**A table of ionisation energy, electron affinity and band gap for single layers**

The table below lists the ionisation energy, electron affinity and band gap of 8 single layers. All values were calculated with PW91 in GPAW. The atomic positions and cell shapes come from an earlier relaxation with PBEsol.

| crystal | ionisation energy (eV) | electron affinity (eV) | band gap (eV) |
|---|---|---|---|
| BiSb3Se6 | 5.520 | 4.932 | 0.588 |
| BiSbSe3 | 5.491 | 4.767 | 0.724 |
| Bi2Sb2TeSe5 | 5.426 | 4.716 | 0.710 |
| MgCdI4 | 6.304 | 3.955 | 2.349 |
| BiSb3S6 | 5.919 | 5.188 | 0.731 |
| Hf4TeSe3S4 | 5.366 | 4.992 | 0.374 |
| ZrSeS | 5.743 | 5.391 | 0.353 |
| BiSb3Te6 | 5.070 | 4.302 | 0.767 |

Sorting the crystals by band gap does not bring any order into the ionisation energy. In this table, the two properties are not clearly related. Of all the crystals in the table, MgCdI4 has the highest ionisation energy, at 6.304 eV, and BiSb3Te6 has the lowest ionisation energy, at 5.070 eV. We can split the table into two groups. The 3 crystals that contain tellurium have an average ionisation energy of 5.287 eV, and the other crystals average 5.795 eV.